All values in the table were calculated with WC using SIESTA 5.4.2. They cover the density, band gap and volume per atom of 15 crystals that contain strontium.

```
crystal	structure	density (g/cm³)	band gap (eV)	volume per atom (Å³)
SrBi	Cmcm	6.8	0.0	36.0
SrCaPBr	P4/mmm	3.6	0.0	27.7
SrBiAsS6	P312	4.1	0.0	25.6
SrCuSb	P6_3/mmc	6.0	0.0	25.4
Sr2MgB2Se6	C2/m	4.3	1.1	24.3
BaSrO2	P-6m2	5.9	2.6	18.2
SrAgOF	P4/nmm	6.3	0.4	15.2
SrCuO2	Cmcm	5.4	0.0	14.2
SrZr2PbO6	I-42m	6.8	3.3	13.9
Sr2ZrSnO6	P4/mmm	5.8	2.3	13.9
SrO2	I4/mmm	4.8	2.8	13.8
SrHfO3	R3m	7.6	3.7	13.8
Sr2TiO4	I4/mmm	5.1	2.0	13.5
Sr2ScNbO6	I4/m	5.2	3.0	13.0
Sr3HfTi2O9	P-3m1	6.1	2.2	12.4
```

Across the table, the band gap largely falls as the volume per atom rises. Compare SrZr2PbO6 and Sr3HfTi2O9: volume per atom 13.9 Å³ and 12.4 Å³, band gap 3.3 eV and 2.2 eV. Despite the larger volume per atom, SrZr2PbO6 has the larger band gap. Crystals that contain oxygen, 10 in total, average 2.2 eV in band gap. The remaining crystals average 0.2 eV.